Computed Young's modulus and minimum optical phonon frequency for crystals of space group Amm2

The table lists the Young's modulus and minimum optical phonon frequency of 13 crystals of space group Amm2, calculated with EAM in LAMMPS 22 Jul 2025.

| crystal | Young's modulus (GPa) | min. optical phonon at Γ (cm⁻¹) |
|---|---|---|
| Fe2Co2NiPt | 180.7 | 68.8 |
| CoCu | 160.8 | 119.3 |
| FeCo9 | 164.2 | 63.7 |
| Ta2WMo3 | 277.8 | 93.2 |
| Fe3CoCuPd | 112.5 | 134.4 |
| TiTaMo4 | 253.9 | 109.0 |
| Fe3CoNiPt | 110.1 | 124.0 |
| Fe3Ni5Pt8 | 153.4 | 47.4 |
| Co9Cu | 176.7 | 130.5 |
| Fe6CoPd | 193.3 | 101.1 |
| Fe6Co2NiPt3 | 117.0 | 43.5 |
| Fe3CoAuPd | 128.4 | 104.5 |
| Co9Ag | 151.3 | 119.3 |

We find no clear link between the minimum optical phonon frequency and the Young's modulus in this set. Among the 10 crystals that contain cobalt, the mean Young's modulus is 149.5 GPa, against 228.4 GPa for all other entries. The Young's modulus ranges from 110.1 GPa for Fe3CoNiPt to 277.8 GPa for Ta2WMo3.